This table records the calculated band gap and electron affinity for 13 films that contain potassium. All calculations were done with r2SCAN in VASP. All structures used here had first been relaxed with PBEsol.

```
crystal,crystal structure,film,band gap (eV),electron affinity (eV)
KNaCl2(110),–,"9 Å, Na at the surface",4.921,1.70
KMgBi(100),–,"7 Å, K at the surface",0.719,3.01
KMgSb(10-10),P6_3mc,4.2 Å,1.234,2.33
KTi2AlO6(110),Amm2,6.4 Å,0.725,3.26
RbKCl2(110),–,"9 Å, Rb at the surface",5.162,0.75
K3AuGe4(100),Pmmn,6.6 Å,1.064,1.81
Cs2RbKS6(010),Cm,15.3 Å,1.740,2.89
K4HgP2(11-20),R-3m,11.2 Å,0.940,1.79
K2BrCl(11-20),R-3m,9.0 Å,4.848,1.11
KLaTiO4(100),P4/nmm,7.6 Å,3.339,1.45
KBiS2(11-20),–,"10 Å, K at the surface",1.468,3.01
CsKZn2P2(11-20),–,"8 Å, Cs at the surface",1.643,1.46
CsK3Tl2Br6(11-20),–,"7 Å, Tl at the surface",3.826,2.10
```

A larger band gap tended to go with a smaller electron affinity in this set. Cs2RbKS6(010) did not follow this tendency. Its band gap was larger than that of K4HgP2(11-20) (1.740 eV against 0.940 eV), yet its electron affinity was larger, at 2.89 eV against 1.79 eV. In this set, the electron affinity was largest for KTi2AlO6(110), with 3.26 eV, and smallest for RbKCl2(110), with 0.75 eV.